**Calculated gap between filled and empty levels and maximum shift of a host atom for tellurium interstitials in crystals that contain tellurium**

We ran PBEsol calculations in VASP on 13 tellurium interstitials in crystals that contain tellurium, and what you see in the table are the resulting gap between filled and empty levels and maximum shift of a host atom.

```
crystal	crystal structure	defect	gap between filled and empty levels (eV)	max. shift of a host atom (Å)
PtTe2	Pa-3	Te interstitial, cell of 25 atoms	0.00	2.152
Hf2Sn2TeS7	Cm	Te interstitial, cell of 25 atoms	0.00	0.204
Te	P3_121	Te interstitial, cell of 28 atoms	0.00	1.022
Al2TeC	R3m	Te interstitial, cell of 29 atoms	0.06	1.847
Cd6TeSe5	R3	Te interstitial, cell of 25 atoms	0.07	1.661
Ba2ZrTe2S2	I4/mmm	Te interstitial, cell of 36 atoms	0.07	1.349
TeSe5	C2	Te interstitial, cell of 37 atoms	0.15	1.774
ZnTe	P6_3mc	Te interstitial, cell of 37 atoms	0.43	1.325
MgCd3Te2Se2	Pm	Te interstitial, cell of 33 atoms	0.55	1.428
MgCdTe2	P-4m2	Te interstitial, cell of 33 atoms	1.27	1.427
CaTe	rock salt	Te interstitial, cell of 33 atoms	1.27	1.271
Y2TeO6	R-3	Te interstitial, cell of 37 atoms	1.40	0.341
KLiTe	P4/nmm	Te interstitial, +1.5% biaxial strain in the (001) plane, cell of 25 atoms	1.54	1.130
```

Gap between filled and empty levels and maximum shift of a host atom don't seem to be connected in any clear way for these crystals.